### Table of mean nearest-neighbour distance and Young's modulus: crystals that contain platinum

The table lists the mean nearest-neighbour distance and Young's modulus of 9 crystals that contain platinum, calculated with MACE-MPA-0 in MACE 0.3.16.

```
crystal               mean nearest-neighbour distance (Å)  Young's modulus (GPa)
FePt6Si (P4/mmm)                                     2.76                  200.2
NiPt3Si4 (Pm)                                        2.39                  188.2
GdPt3 (Cu3Au type)                                   2.94                  182.9
CoPdPt2Si2Ge2 (I4mm)                                 2.43                  134.5
Lu4CoNiPt2Sb4 (R3m)                                  2.72                  133.0
Ti4Pt4SnPb3 (P-43m)                                  2.72                  102.2
ScNbPt2 (Amm2)                                       2.72                   89.0
Mn2PtRuSb2 (Pmn2_1)                                  2.67                   50.6
Pt3Te2Se4 (C2/m)                                     2.57                   46.6
```

Sorting by mean nearest-neighbour distance gives no clear order in Young's modulus. At the extremes of mean nearest-neighbour distance stand GdPt3 with 2.94 Å and NiPt3Si4 with 2.39 Å. These calculations do not show whether all of these crystals can be made. Some exist only on paper.